Crystals that contain vanadium: formation energy, density of states near the Fermi level and density

Below are calculated formation energy, density of states near the Fermi level and density for 14 crystals that contain vanadium. Method: PBE, program: VASP. With PBE, volumes typically come out slightly too large, and densities slightly too small as a result.

```
crystal    structure  formation energy (eV/atom)  DOS within 0.2 eV of the Fermi level (states/eV per atom)  density (g/cm³)
Nb2VSi5Ge       I4mm                      -0.383                                                      0.351              5.7
NbV2           P-3m1                       0.330                                                      1.666              6.9
VMoB2         I4_1md                      -0.700                                                      0.440              7.2
NbVSiC        P4/mmm                       0.024                                                      0.668              5.9
TaVC            P3m1                      -0.535                                                      0.385             10.8
VW2N3            R32                      -0.535                                                      0.556             13.0
V6Cu2CO       P4/mmm                      -0.402                                                      1.052              6.3
VAs        NiAs type                      -0.461                                                      0.729              6.8
VGe2Sn          Pmm2                       0.473                                                      0.646              5.5
VCuGe2O6          R3                      -1.489                                                      0.572              5.7
Ti3VSi4           Pm                      -0.671                                                      0.550              4.4
V6FeAu          Pm-3                      -0.106                                                      1.056              8.6
V2S5            Cmmm                      -0.395                                                      0.515              2.8
Ti2VSi6         Fmmm                      -0.370                                                      0.654              4.2
```

VW2N3 has the highest density in the table at 13.0 g/cm³, and V2S5 the lowest at 2.8 g/cm³. Within this table, knowing the density doesn't help much in guessing the formation energy. Look at NbV2 and VAs: density of 6.9 g/cm³ and 6.8 g/cm³, nearly equal, formation energy of 0.330 eV/atom and -0.461 eV/atom, clearly not. The 4 crystals that contain silicon have a mean density of 5.1 g/cm³, the others one of 7.4 g/cm³.